## Calculated density and longitudinal speed of sound for crystals of three elements

Below are the density and longitudinal speed of sound of 16 crystals of three elements. They were calculated with SIESTA 5.4.2, using PW91. Mean atomic masses were taken from the formulas and did not come from the calculations.

```
crystal	density (g/cm³)	mean atomic mass (u)	longitudinal speed of sound (km/s)
NaBiTe2 (R-3m)	6.0	122	2.994
Hg2SeS (R3m)	7.4	128	3.073
LuGaIn2 (P4/mmm)	8.7	119	3.257
LaZnPt2 (P4/mmm)	12.6	149	3.433
CuAg5Sn2 (Pmm2)	9.3	105	3.552
TaNbBi2 (Imm2)	12.1	173	3.751
Cd2SeS (R3m)	5.0	84	3.802
Li2ZrTi (Imma)	3.2	38	4.178
Li2InNi (F-43m)	5.2	47	4.326
Li4ZrTi3 (I4mm)	2.9	33	4.511
MgZn2N2 (P-3m1)	5.4	37	6.159
Y2InN3 (P-3m1)	6.5	56	6.417
ScInN2 (R-3m)	6.3	47	7.085
ScH2F (P4/mmm)	1.8	16	7.245
GaBP2 (R3m)	3.6	36	7.399
ScAlO3 (R3c)	4.0	24	8.912
```

At 8.912 km/s, ScAlO3 showed the highest longitudinal speed of sound of the table. NaBiTe2 showed the lowest longitudinal speed of sound, at 2.994 km/s. A higher mean atomic mass generally went together with a lower longitudinal speed of sound. Against this tendency, the longitudinal speed of sound of TaNbBi2 (3.751 km/s) was higher than that of NaBiTe2 (2.994 km/s), even though its mean atomic mass was higher (173 u against 122 u).